**Surface energy and mean nearest-neighbour distance of films that contain cadmium**

The table lists the surface energy and mean nearest-neighbour distance of 14 films that contain cadmium. All values were calculated with Stillinger-Weber in LAMMPS.

<table>
<tr><th>crystal</th><th>crystal structure</th><th>film</th><th>surface energy (J/m²)</th><th>mean nearest-neighbour distance (Å)</th></tr>
<tr><td>Zn2CdS3(100)</td><td>Cmc2_1</td><td>11.9 Å</td><td>1.128</td><td>2.375</td></tr>
<tr><td>ZnCd2Hg2S5(100)</td><td>Imm2</td><td>8.1 Å</td><td>0.851</td><td>2.473</td></tr>
<tr><td>CdSe(110)</td><td>zinc blende</td><td>11.0 Å</td><td>0.781</td><td>2.620</td></tr>
<tr><td>Zn3Cd2SeS4(11-20)</td><td>R3m</td><td>7.9 Å</td><td>0.990</td><td>2.407</td></tr>
<tr><td>CdZnS2(11-20)</td><td>R3m</td><td>8.0 Å</td><td>1.013</td><td>2.386</td></tr>
<tr><td>Cd3TeSeS(010)</td><td>Imm2</td><td>8.9 Å</td><td>0.722</td><td>2.609</td></tr>
<tr><td>CdS(110)</td><td>zinc blende</td><td>18.8 Å</td><td>0.919</td><td>2.527</td></tr>
<tr><td>ZnCd3Se2S2(010)</td><td>Cm</td><td>10.3 Å</td><td>0.877</td><td>2.469</td></tr>
<tr><td>Zn4CdSe5(100)</td><td>I-4m2</td><td>8.2 Å</td><td>0.902</td><td>2.469</td></tr>
<tr><td>ZnCdSeS(11-20)</td><td>R3m</td><td>8.0 Å</td><td>0.860</td><td>2.437</td></tr>
<tr><td>ZnCdSe2(11-20)</td><td>R3m</td><td>10.3 Å</td><td>0.828</td><td>2.494</td></tr>
<tr><td>CdTe(110)</td><td>zinc blende</td><td>6.9 Å</td><td>0.551</td><td>2.817</td></tr>
<tr><td>ZnCdHgS3(11-20)</td><td>P3m1</td><td>8.0 Å</td><td>0.879</td><td>2.433</td></tr>
<tr><td>CdHg4S5(11-20)</td><td>R3m</td><td>8.3 Å</td><td>0.713</td><td>2.533</td></tr>
</table>

The surface energy and the mean nearest-neighbour distance tend to move in opposite directions. A higher surface energy usually comes with a smaller mean nearest-neighbour distance. Compare CdS(110) and ZnCdSeS(11-20). The surface energy of CdS(110) is higher: 0.919 J/m² against 0.860 J/m². But its mean nearest-neighbour distance is larger: 2.527 Å against 2.437 Å. Of all entries, CdTe(110) has the largest mean nearest-neighbour distance: 2.817 Å. At the other end is Zn2CdS3(100), with 2.375 Å.